Density and volume per atom across a set of crystals of three elements

What follows is a table of 6 crystals of three elements together with their density and volume per atom. The values are not measured but calculated, using PET-MAD-S 1.6 as implemented in UPET. Of the quantities in the table, only the mean atomic mass is not a calculated result, being given by the formula of each crystal.

```json
[
  {"crystal": "Sc2PBr3", "structure": "P4/mmm", "density (g/cm³)": 3.90, "volume per atom (Å³)": 25.580, "mean atomic mass (u)": 60.1},
  {"crystal": "Rb2PdF6", "structure": "Fm-3m", "density (g/cm³)": 4.19, "volume per atom (Å³)": 17.224, "mean atomic mass (u)": 43.5},
  {"crystal": "SnSiO4", "structure": "Cc", "density (g/cm³)": 3.40, "volume per atom (Å³)": 17.133, "mean atomic mass (u)": 35.1},
  {"crystal": "GeSnC2", "structure": "P-4m2", "density (g/cm³)": 6.41, "volume per atom (Å³)": 13.944, "mean atomic mass (u)": 53.8},
  {"crystal": "Al3InN4", "structure": "Pm", "density (g/cm³)": 4.51, "volume per atom (Å³)": 11.599, "mean atomic mass (u)": 31.5},
  {"crystal": "Ta3MoO6", "structure": "R3", "density (g/cm³)": 10.79, "volume per atom (Å³)": 11.309, "mean atomic mass (u)": 73.5}
]
```

Of the crystals listed, Sc2PBr3 has the largest volume per atom, 25.580 Å³, and Ta3MoO6 the smallest, at 11.309 Å³. A tendency can be seen between the two properties, in that a higher density usually comes with a smaller volume per atom.

A departure from this tendency is seen for Sc2PBr3 and SnSiO4. Of the two, Sc2PBr3 has the higher density, 3.90 g/cm³ compared with 3.40 g/cm³, whereas its volume per atom, 25.580 Å³, is larger than the 17.133 Å³ of SnSiO4. Although Sc2PBr3 has the larger volume per atom, it is the denser of the two, because its atoms are heavier on average: the mean atomic mass is 60.1 u for Sc2PBr3 against 35.1 u for SnSiO4. Since density is the mean atomic mass divided by the volume per atom, this difference in mass accounts for the result entirely.